# Calculated defect formation energy and maximum gap near the Fermi level for point defects in crystals that contain indium

This table holds defect formation energy and maximum gap near the Fermi level for 11 point defects in crystals that contain indium, each obtained from PBEsol calculations run in VASP.

| crystal | crystal structure | defect | defect formation energy (eV) | max. gap near the Fermi level (eV) |
|---|---|---|---|---|
| ScInN2 | Pmc2_1 | In-on-Sc antisite, cell of 32 atoms | 3.5 | 1.60 |
| AlInBN3 | Cm | B-on-Al antisite (site 2 of 2), cell of 36 atoms | 1.2 | 0.76 |
| In3AsP2 | P3m1 | P-on-As antisite, cell of 24 atoms | 0.0 | 0.21 |
| AlGaIn2O6 | Cm | O vacancy (site 3 of 6), cell of 29 atoms | 5.3 | 1.55 |
| MgGaInO4 | R3m | In-on-Ga antisite, cell of 28 atoms | 1.4 | 1.96 |
| Al2GaIn3N6 | P31m | In vacancy, cell of 35 atoms | 6.1 | 0.39 |
| GaInO3 | Cm | Cu interstitial, cell of 31 atoms | 2.3 | 0.40 |
| AlIn2N3 | P3m1 | Al-on-In antisite (site 1 of 2), cell of 24 atoms | -2.9 | 0.47 |
| Ga3InP4 | R3m | In vacancy, cell of 31 atoms | 3.2 | 0.86 |
| Al3Ga2InN6 | Cm | O interstitial, cell of 37 atoms | 1.1 | 1.98 |
| InAlSb2 | P3m1 | In-on-Al antisite, cell of 36 atoms | 0.1 | 0.42 |

Knowing the maximum gap near the Fermi level of an entry says little about its defect formation energy in this table. The defect formation energy is highest for the In vacancy in Al2GaIn3N6 at 6.1 eV and lowest for the Al-on-In antisite in AlIn2N3 at -2.9 eV. 6 entries contain gallium. Their defect formation energy averages 3.2 eV, compared with 0.4 eV for the others. All defects are taken as neutral, and the energies refer to atoms exchanged with the pure elements.